This table collects 14 crystals of four elements together with their maximum atomic spin moment and band gap on the k-point mesh. The values come from calculations with PBE+U, run in VASP 6.6.1. Gaps under 0.1 eV are given as zero.

```
crystal,max. spin moment of an atom (μB),gap on the k-point mesh (eV)
Eu6Ir2N6O (R-3),6.68,0.00
Ba3SrCr4O12 (Pmmm),2.53,0.00
V3MnP4O16 (Pm),4.58,0.50
Mn4Fe3PtO12 (P-1),4.66,1.11
CaV2Cd2O7 (Cmc2_1),1.01,1.31
Sr3MgCrO6 (C2/c),2.06,1.41
Rb2V2O3F2 (C2/m),1.84,1.70
RbNaFeO2 (C2/c),3.69,1.71
MgMn3NiO8 (R-3m),3.20,2.13
LiFeAg2F6 (P2_1/c),4.42,2.20
Ba4TaFeO8 (Cmmm),4.29,2.28
ZrNb2NiO8 (P2),1.80,2.86
MgZr2MnO6 (R3),4.61,3.60
Cs4Mg3MnF12 (R-3m),4.69,5.17
```

In this table, the band gap on the k-point mesh and the maximum atomic spin moment are not related in any clear way. The maximum atomic spin moment runs from 1.01 μB for CaV2Cd2O7 up to 6.68 μB for Eu6Ir2N6O. On average, the maximum atomic spin moment is 2.48 μB for the 3 crystals that contain vanadium and 3.88 μB for the remaining ones.